The table below lists the mean nearest-neighbour distance and density of 8 crystals that contain lithium, as calculated with SevenNet-l3i5 in SevenNet. The values of the mean atomic mass follow directly from the chemical formula and are not calculated results.

| crystal | mean nearest-neighbour distance (Å) | mean atomic mass (u) | density (g/cm³) |
|---|---|---|---|
| LiAgSnN2 (P-4m2) | 2.17 | 52 | 5.993 |
| Li9BiSb2 (Immm) | 2.85 | 43 | 3.947 |
| KLiNb2O6 (C2) | 2.06 | 33 | 3.724 |
| LiCoF4 (P2_1/c) | 1.92 | 24 | 3.465 |
| Li2TiO3 (Immm) | 1.99 | 18 | 3.429 |
| Li2ZnSiS4 (Pmn2_1) | 2.23 | 29 | 2.471 |
| Li2P3 (C2/m) | 2.28 | 21 | 1.864 |
| Li2S (antifluorite) | 2.48 | 15 | 1.628 |

In this set, the mean nearest-neighbour distance is largest for Li9BiSb2 and smallest for LiCoF4, with values of 2.85 Å and 1.92 Å. The values of the density and of the mean nearest-neighbour distance show no evident relation to each other in this table. Calculations of this kind do not show whether all of these crystals can be made, and some of them exist only on paper.